## Table of band gap, ionisation energy and mean nearest-neighbour distance for films with (100) faces

The table lists 12 films with (100) faces together with their band gap, ionisation energy and mean nearest-neighbour distance, as calculated with PBEsol in VASP 6.6.1.

```
crystal            crystal structure                     film  band gap (eV)  ionisation energy (eV)  mean nearest-neighbour distance (Å)
SiO2(100)                     rutile                   12.6 Å           4.66                   8.582                                 1.75
TaAlO4(100)                     C2/m                   11.6 Å           3.89                   7.677                                 1.87
LaNbSi2O8(100)                 I-4m2                    3.4 Å           1.36                   6.760                                 1.73
MgZn5O6(100)                      C2                    9.7 Å           1.46                   6.152                                 1.92
AlGaS3(100)                     C2/m                   22.7 Å           0.78                   6.146                                 2.29
TiO2(100)                          –   12 Å, O at the surface           1.70                   6.080                                 1.84
AlGa2AsP2(100)                 I-4m2                    7.8 Å           1.03                   5.289                                 2.35
Li3Al2GaO6(100)                 C2/m                    4.3 Å           2.30                   4.589                                 1.79
Si2Ge2SbN3O2(100)                  –  10 Å, Sb at the surface           1.09                   4.534                                 1.81
AlB2PN2(100)                    Imm2                    5.3 Å           0.25                   4.403                                 1.62
Sc3Ga2N5(100)                   C2/m                    9.0 Å           0.88                   4.359                                 2.03
YSc2InN4(100)                  I-4m2                    6.9 Å           0.86                   3.758                                 2.22
```

None of the other crystals reaches the band gap of SiO2(100), which is 4.66 eV, and none goes below that of AlB2PN2(100), which is 0.25 eV. As a rough rule here, the larger the band gap, the higher the ionisation energy.

The trend does not hold for Si2Ge2SbN3O2(100) compared with AlGaS3(100). With 1.09 eV against 0.78 eV, Si2Ge2SbN3O2(100) has the larger band gap, but its ionisation energy of 4.534 eV is lower than that of AlGaS3(100), which is 6.146 eV. A further exception is Li3Al2GaO6(100) compared with LaNbSi2O8(100). Although the band gap of Li3Al2GaO6(100) is larger (2.30 eV versus 1.36 eV), its ionisation energy is lower (4.589 eV versus 6.760 eV). The mean band gap is 2.35 eV among the 7 crystals that contain oxygen and 0.76 eV among those that don't.